Survey of transverse speed of sound, volume per atom and density in crystals that contain gallium

The table below lists the transverse speed of sound, volume per atom and density of 8 crystals that contain gallium, all calculated with PBEsol in Quantum ESPRESSO 7.5.

\begin{tabular}{lrrrr}
\hline
crystal & structure & transverse speed of sound (km/s) & volume per atom (Å³) & density (g/cm³) \\
\hline
Al2GaAsN2 & I-4m2 & 3.56 & 14.13 & 4.44 \\
LiGaPb2O6 & P-31m & 2.74 & 11.78 & 8.27 \\
AlGaBP3 & P3m1 & 4.33 & 17.28 & 3.21 \\
Sc3GaO & Pm-3m & 4.05 & 15.91 & 4.61 \\
GaInN2 & Cm & 3.33 & 13.27 & 6.65 \\
GaAs & wurtzite & 2.83 & 22.66 & 5.30 \\
SrGa2H2 & P-3m1 & 3.06 & 14.99 & 5.08 \\
GaCo & CsCl type & 2.84 & 11.42 & 9.35 \\
\hline
\end{tabular}

Among these crystals, AlGaBP3 has the highest transverse speed of sound, at 4.33 km/s, while LiGaPb2O6 has the lowest transverse speed of sound, at 2.74 km/s. Sorting the table by density shows that the transverse speed of sound mostly goes the other way, so a higher density tends to go with a lower transverse speed of sound. An exception to this trend shows up with Sc3GaO and Al2GaAsN2. Although Sc3GaO has the higher density of the two (4.61 g/cm³ against 4.44 g/cm³), its transverse speed of sound is higher, at 4.05 km/s against 3.56 km/s.